We start with a table of 12 crystals that contain antimony. Its columns show the minimum optical phonon frequency, density, mean nearest-neighbour distance and maximum zone-centre phonon frequency without LO shift, each calculated with VASP at the PBEsol level.

```json
[
  {"crystal": "LiSbS2", "structure": "Pmmm", "min. optical phonon at Γ (cm⁻¹)": -80.01, "density (g/cm³)": 3.6, "mean nearest-neighbour distance (Å)": 2.447, "max. phonon at Γ, no LO shift (cm⁻¹)": 424.9},
  {"crystal": "Al3SbAs2", "structure": "Imm2", "min. optical phonon at Γ (cm⁻¹)": 70.88, "density (g/cm³)": 3.9, "mean nearest-neighbour distance (Å)": 2.492, "max. phonon at Γ, no LO shift (cm⁻¹)": 350.4},
  {"crystal": "Al2GaSb2P", "structure": "Imm2", "min. optical phonon at Γ (cm⁻¹)": 59.87, "density (g/cm³)": 4.3, "mean nearest-neighbour distance (Å)": 2.471, "max. phonon at Γ, no LO shift (cm⁻¹)": 419.0},
  {"crystal": "Al4Sb3N", "structure": "P-43m", "min. optical phonon at Γ (cm⁻¹)": 58.87, "density (g/cm³)": 4.4, "mean nearest-neighbour distance (Å)": 2.240, "max. phonon at Γ, no LO shift (cm⁻¹)": 481.8},
  {"crystal": "Al3GaSb4", "structure": "P-43m", "min. optical phonon at Γ (cm⁻¹)": 54.92, "density (g/cm³)": 4.5, "mean nearest-neighbour distance (Å)": 2.661, "max. phonon at Γ, no LO shift (cm⁻¹)": 327.5},
  {"crystal": "Al2BiSb", "structure": "R3m", "min. optical phonon at Γ (cm⁻¹)": 38.71, "density (g/cm³)": 5.2, "mean nearest-neighbour distance (Å)": 2.693, "max. phonon at Γ, no LO shift (cm⁻¹)": 313.9},
  {"crystal": "AlGaIn2Sb4", "structure": "Pmm2", "min. optical phonon at Γ (cm⁻¹)": 40.49, "density (g/cm³)": 5.3, "mean nearest-neighbour distance (Å)": 2.707, "max. phonon at Γ, no LO shift (cm⁻¹)": 298.9},
  {"crystal": "Ga2In2SbAs3", "structure": "R3m", "min. optical phonon at Γ (cm⁻¹)": 36.09, "density (g/cm³)": 5.5, "mean nearest-neighbour distance (Å)": 2.535, "max. phonon at Γ, no LO shift (cm⁻¹)": 250.9},
  {"crystal": "SbAs3", "structure": "Pm", "min. optical phonon at Γ (cm⁻¹)": 63.06, "density (g/cm³)": 6.2, "mean nearest-neighbour distance (Å)": 2.583, "max. phonon at Γ, no LO shift (cm⁻¹)": 213.3},
  {"crystal": "LiAg2Sb", "structure": "Heusler", "min. optical phonon at Γ (cm⁻¹)": 81.97, "density (g/cm³)": 7.8, "mean nearest-neighbour distance (Å)": 2.874, "max. phonon at Γ, no LO shift (cm⁻¹)": 250.6},
  {"crystal": "FeSb2", "structure": "Pnnm", "min. optical phonon at Γ (cm⁻¹)": 88.99, "density (g/cm³)": 8.6, "mean nearest-neighbour distance (Å)": 2.525, "max. phonon at Γ, no LO shift (cm⁻¹)": 290.6},
  {"crystal": "InAu2Sb", "structure": "Pmmn", "min. optical phonon at Γ (cm⁻¹)": 29.12, "density (g/cm³)": 11.7, "mean nearest-neighbour distance (Å)": 2.790, "max. phonon at Γ, no LO shift (cm⁻¹)": 176.1}
]
```

For these crystals, the minimum optical phonon frequency and the density do not appear to be related in any clear way. Of the crystals in the table, FeSb2 has the highest minimum optical phonon frequency, at 88.99 cm⁻¹, and LiSbS2 has the lowest, at −80.01 cm⁻¹.

A word on reading the table: phonon frequencies listed as negative are really imaginary frequencies. Whenever one appears, the structure is not stable in this form.